This table holds c-axis product of resistivity and mean free path, volume per atom and Drude plasma energy for 13 crystals that contain palladium. The values come from PBEsol calculations in VASP 6.6.1. Mean atomic mass comes from the formula, not from the calculations.

| crystal | c-axis product of resistivity and mean free path (×10⁻¹⁶ Ω m²) | volume per atom (Å³) | Drude plasma energy (eV) | mean atomic mass (u) |
|---|---|---|---|---|
| BaPd2P2 (P4/mmm) | 40.802 | 19.93 | 4.24 | 82.42 |
| CoCuPdSn (P3m1) | 32.512 | 15.84 | 1.76 | 86.90 |
| LiPd (WC type) | 31.782 | 13.48 | 6.33 | 56.68 |
| Ni2Pd2SiGe (P4mm) | 30.558 | 12.86 | 3.49 | 71.82 |
| VNiPd (P4/nmm) | 15.620 | 13.27 | 3.18 | 72.02 |
| Ti2Pd (I4/mmm) | 13.617 | 15.51 | 4.52 | 67.38 |
| CaPd2Si2 (I4/mmm) | 11.676 | 17.07 | 5.27 | 61.82 |
| YPd2B2C (I4/mmm) | 9.694 | 12.39 | 5.05 | 55.90 |
| PdS (NiAs type) | 8.523 | 15.72 | 4.50 | 69.24 |
| PdRh (P-3m1) | 7.345 | 14.00 | 6.93 | 104.66 |
| Pd2SiGe (P4/mmm) | 6.765 | 14.76 | 6.83 | 78.39 |
| CoPd (P4/mmm) | 6.181 | 12.67 | 6.75 | 82.68 |
| PdPt2 (P-3m1) | 4.047 | 14.82 | 7.85 | 165.53 |

Crystals with a higher Drude plasma energy mostly have a smaller c-axis product of resistivity and mean free path. Compare LiPd and PdS: the Drude plasma energy is 6.33 eV against 4.50 eV, the c-axis product of resistivity and mean free path 31.782 ×10⁻¹⁶ Ω m² against 8.523 ×10⁻¹⁶ Ω m², so LiPd combines a higher Drude plasma energy with a c-axis product of resistivity and mean free path that is larger. The Drude plasma energy is highest for PdPt2 (7.85 eV) and lowest for CoCuPdSn (1.76 eV).